# A computational survey of formation energy and effective hole mass in crystals that contain antimony

For 16 crystals that contain antimony, the formation energy and effective hole mass were determined by calculation. The method was r2SCAN and the code was the unnamed code.

| crystal | formation energy (eV/atom) | hole mass (mₑ) |
|---|---|---|
| Al2In2SbP3 (Amm2) | -0.4108 | 0.225 |
| ScPb2SbO6 (Amm2) | -1.9906 | 0.669 |
| Li2YSbTeSe3 (Pm) | -1.2339 | 0.336 |
| Li2YSbTe2Se2 (P2/m) | -1.1273 | 0.273 |
| Al6Sb3As2P (P31m) | -0.4048 | 0.273 |
| GaIn3SbP3 (R3m) | -0.3041 | 0.119 |
| Cs2AgSbCl6 (Fm-3m) | -1.5263 | 0.415 |
| AlGaSbP (I-4m2) | -0.3630 | 0.184 |
| Zn3Al3SbAs2Se3 (Cm) | -0.6668 | 0.266 |
| MgSiSbAs (P-4) | -0.2515 | 0.230 |
| ZrTi3Co4Sb4 (P-43m) | -0.6838 | 1.225 |
| Ba2SbPO6 (Fm-3m) | -2.2580 | 0.916 |
| Al3SbAsP (Imm2) | -0.4982 | 0.272 |
| AlGa2Cd3Sb3Te3 (Cm) | -0.3698 | 0.116 |
| Hf2InPt2Sb (I-42d) | -1.0374 | 0.394 |
| ScPb2SbO6 (P4/mmm) | -2.0058 | 0.645 |

MgSiSbAs shows the highest formation energy of the set (-0.2515 eV/atom). At the other end lies Ba2SbPO6, with -2.2580 eV/atom. In broad terms, the formation energy tends to be lower where the effective hole mass is larger.

Comparing ZrTi3Co4Sb4 with Cs2AgSbCl6 illustrates a departure from the trend. With an effective hole mass of 1.225 mₑ against 0.415 mₑ, ZrTi3Co4Sb4 might be expected to follow the pattern, yet its formation energy of -0.6838 eV/atom is higher than the -1.5263 eV/atom found for Cs2AgSbCl6. Among the 3 crystals that contain oxygen, the mean formation energy is -2.0848 eV/atom. The remaining crystals have a mean of -0.6829 eV/atom.